### Computed values for crystals of two elements: volume per atom, net spin moment per atom and shear modulus

The table lists the volume per atom, net spin moment per atom and shear modulus of 9 crystals of two elements. The values were calculated with PBE in VASP.

| crystal | volume per atom (Å³) | net moment per atom (μB) | shear modulus (GPa) |
|---|---|---|---|
| MnSe (I-4m2) | 24.5 | 0.000 | 13 |
| MnSe (wurtzite) | 26.2 | 2.500 | 13 |
| NiAu (P4/mmm) | 14.4 | 0.173 | 30 |
| CoGe (CsCl type) | 12.6 | 0.423 | 36 |
| TiCo (CsCl type) | 13.2 | 0.423 | 67 |
| NiO (R-3m) | 9.2 | 0.000 | 76 |
| Ni2Pd (CdI2 type) | 12.6 | 0.546 | 76 |
| MnNi3 (Cu3Au type) | 11.3 | 1.219 | 90 |
| CeB6 (Pm-3m) | 10.0 | 0.101 | 119 |

Most crystals with a higher shear modulus show a smaller volume per atom. The tendency does not hold for MnNi3 and NiO. The shear modulus of MnNi3 is higher: 90 GPa against 76 GPa. But its volume per atom is larger: 11.3 Å³ against 9.2 Å³.